## Computed lattice parameter a, formation energy and density of states near the Fermi level, crystals of space group P-6m2 that contain rhenium

Here we list 6 crystals of space group P-6m2 that contain rhenium together with their lattice parameter a, formation energy and density of states near the Fermi level. The values are results of LDA calculations that we run in Quantum ESPRESSO 7.5.

```
crystal    a (Å)  formation energy (eV/atom)  DOS within 0.2 eV of the Fermi level (states/eV per atom)
Pd9Re     2.7141                       0.025                                                       1.75
Pt9Re     2.7307                       0.012                                                       1.48
Ru9Re     2.6855                      −0.017                                                       0.78
Fe9Re     2.4749                      −0.025                                                       1.15
ReWTe2S2  3.3587                      −0.207                                                       0.32
ReSeS     3.1207                      −0.295                                                       0.79
```

In most cases, a higher density of states near the Fermi level goes together with a higher formation energy. The tendency does not hold for Fe9Re and Ru9Re. With 1.15 states/eV per atom against 0.78 states/eV per atom, Fe9Re has the higher density of states near the Fermi level, yet its formation energy (−0.025 eV/atom) is lower than that of Ru9Re (−0.017 eV/atom). Of all crystals in the table, Pd9Re has the highest formation energy (0.025 eV/atom) and ReSeS the lowest (−0.295 eV/atom).